## Results for crystals that contain silicon, formation energy, net spin moment per atom and band gap on the k-point mesh

Calculated here with PBE+U in VASP 6.6.1: formation energy, net spin moment per atom and band gap on the k-point mesh of 11 crystals that contain silicon, one row per crystal. Gaps under 0.1 eV are given as zero. The mean atomic mass follows from the formula alone and is not an output of the runs.

| crystal | structure | formation energy (eV/atom) | net moment per atom (μB) | gap on the k-point mesh (eV) | mean atomic mass (u) |
|---|---|---|---|---|---|
| Fe4SiO7 | P3 | -1.97 | 0.08 | 1.73 | 30.29 |
| CoAg5Si2O8 | C2 | -1.50 | 0.19 | 0.00 | 48.90 |
| Na2CoSi2O6 | Fdd2 | -2.63 | 0.27 | 3.13 | 23.37 |
| CoAu2SiO4 | Pc | -1.47 | 0.38 | 1.77 | 68.12 |
| MgNi3Si2O8 | P-3m1 | -2.37 | 0.00 | 3.76 | 27.47 |
| Eu2Zr2Si3Sb5 | P-4m2 | -0.46 | 1.21 | 0.00 | 98.29 |
| Sr8CaEuSi6 | I4/m | -0.41 | 0.46 | 0.00 | 66.34 |
| K2CoSiO4 | Pc | -2.35 | 0.38 | 2.78 | 28.65 |
| Eu2Rh5Si4 | Fmmm | -0.86 | 1.29 | 0.00 | 84.62 |
| FeCo3Si2O8 | Imma | -2.13 | 0.07 | 2.01 | 29.77 |
| Li2Co5Si4O14 | P-1 | -2.36 | 0.12 | 2.81 | 25.79 |

- Eu2Rh5Si4 has the largest net spin moment per atom of the set, 1.29 μB, while the smallest net spin moment per atom is that of MgNi3Si2O8, 0.00 μB.
- Crystals with a larger net spin moment per atom tend to have a higher formation energy as well, though not in every case.
- Compared with FeCo3Si2O8, Na2CoSi2O6 has a larger net spin moment per atom, 0.27 μB against 0.07 μB, and nevertheless a lower formation energy, -2.63 eV/atom against -2.13 eV/atom.
- The 8 crystals that contain oxygen have a mean net spin moment per atom of 0.19 μB, against 0.99 μB for the rest.

Not all of these crystals are known to be makeable, and calculations like these cannot tell. Some are paper crystals only.